Below are the mean nearest-neighbour distance and Debye temperature for 11 crystals of space group P3m1, calculated with PET-OMat-S as implemented in UPET.

| crystal | mean nearest-neighbour distance (Å) | elastic Debye temperature (K) |
|---|---|---|
| TiVCN | 2.107 | 858.58 |
| Co2NiSiGe | 2.351 | 435.64 |
| NiAuPdSn | 2.545 | 158.09 |
| Al2In4Sb3P3 | 2.601 | 258.73 |
| AlNiPt | 2.492 | 319.91 |
| HfNbCrN3 | 2.131 | 512.30 |
| Mn2SeS | 2.474 | 252.30 |
| Al2NiAu | 2.556 | 265.71 |
| Si3GeSnC3 | 1.998 | 525.81 |
| NbCr2Al2MoC2 | 2.201 | 591.16 |
| Si5Ge6Pb | 2.451 | 324.72 |

On the whole, a larger mean nearest-neighbour distance goes along with a lower Debye temperature in this set. This does not hold for Al2In4Sb3P3 and NiAuPdSn: the mean nearest-neighbour distance of Al2In4Sb3P3 is larger (2.601 Å compared with 2.545 Å), but its Debye temperature is higher, 258.73 K against 158.09 K. Taking only the 3 crystals that contain carbon, the average Debye temperature is 658.52 K, compared with 315.93 K for those that do not. Despite a very similar mean nearest-neighbour distance, 2.107 Å and 2.131 Å, the Debye temperature of TiVCN (858.58 K) is clearly different from that of HfNbCrN3 (512.30 K). Looking at the Debye temperature, the extremes are TiVCN at 858.58 K and NiAuPdSn at 158.09 K.